**A table of distance to the site's neighbours, change in volume per atom and maximum gap near the Fermi level for point defects in crystals that contain barium**

Here we look at 16 point defects in crystals that contain barium. For each of them the table gives the distance to the site's neighbours, change in volume per atom and maximum gap near the Fermi level, calculated with PBEsol in VASP.

```
crystal,crystal structure,defect,mean distance to neighbours (Å),change in volume (%),max. gap near the Fermi level (eV)
Ba3TiFe2O9,P-3m1,"Ga-doped, cell of 30 atoms",2.02,2.914,0.3
BaZnAsF,P4/nmm,12.5% O,2.47,0.921,0.4
BaMg2Bi2,P-3m1,"Sn-doped, cell of 30 atoms",2.88,-0.313,0.5
Ba2PbO4,I4/mmm,12.5% Cl,2.69,16.042,0.7
BaAg2S2,P-3m1,25% K,3.11,-1.003,0.9
BaSrMgTeO6,F-43m,16.7% N,2.05,1.917,1.0
BaZrO3,cubic perovskite,"Bi-doped, cell of 40 atoms",2.19,1.362,1.0
Ba2SrTi3O9,P4mm,11.1% Cl,2.66,12.196,1.0
Ba2TiPbO6,Fm-3m,"In-doped, cell of 40 atoms",2.17,-0.202,1.5
BaNaSrClO6,F-43m,"Li-doped, cell of 40 atoms",2.21,-1.240,1.5
Ba3ZrSn2O9,P4/mmm,"H-doped, cell of 30 atoms",2.09,1.648,1.8
BaCa2S3,P-3m1,"Br-doped, cell of 24 atoms",3.01,0.464,1.9
Ba3Zr2O7,I4/mmm,14.3% Cl,2.65,8.947,2.8
BaCaGa4O8,Imm2,6.25% Cl,2.35,5.661,2.9
Ba2LaNbO6,C2/m,8.33% Cl,2.62,5.667,3.2
BaLiF3,cubic perovskite,"Co-doped, cell of 40 atoms",2.09,1.552,4.8
```

No clear connection between the maximum gap near the Fermi level and the distance to the site's neighbours can be seen among the crystals listed.